### Defect formation energy, outward shift of the neighbours and maximum shift of a host atom of selected point defects in crystals that contain zinc

We report the defect formation energy, outward shift of the neighbours and maximum shift of a host atom of 8 point defects in crystals that contain zinc. All values were obtained from PET-OMat-S+D3(BJ) calculations performed with UPET 0.3.1.

```
crystal,crystal structure,defect,defect formation energy (eV),mean outward shift of neighbours (Å),max. shift of a host atom (Å)
Na2ZnBr4,Pnma,"Na vacancy (site 2 of 2), cell of 27 atoms",3.98,-0.1,0.222
Cu2ZnSnS4,I-42m,"Sn vacancy, cell of 31 atoms",3.56,-0.2,0.235
Zn2GeSnO6,R3,"Ge-on-Zn antisite (site 2 of 2), cell of 40 atoms",1.91,0.1,0.138
ZnSnN2,R3m,"Zn-on-Sn antisite, cell of 28 atoms",1.27,0.0,0.061
ZnS,P4_2/mnm,"Zn vacancy, cell of 31 atoms",2.53,-0.1,0.127
Mg3Zn2CdO6,P3m1,"Mg vacancy (site 1 of 3), cell of 35 atoms",8.68,0.2,0.286
ZnCdO2,P3m1,"Cd-on-Zn antisite (site 2 of 3), cell of 36 atoms",0.69,0.2,0.207
MgSc4ZnS8,F-43m,"S vacancy (next to 1 Mg and 3 Sc), cell of 27 atoms",4.32,-0.1,0.536
```

With some exceptions, the crystals with a higher defect formation energy also show a larger maximum shift of a host atom. This tendency is not without exceptions. Although the Zn vacancy in ZnS has the higher defect formation energy (2.53 eV against 0.69 eV for the Cd-on-Zn antisite in ZnCdO2), its maximum shift of a host atom of 0.127 Å is smaller than that of the Cd-on-Zn antisite in ZnCdO2, 0.207 Å. The maximum shift of a host atom ranges from 0.061 Å for the Zn-on-Sn antisite in ZnSnN2 to 0.536 Å for the S vacancy in MgSc4ZnS8. The energies listed correspond to neutral defects, with the pure elements serving as the reservoir for exchanged atoms.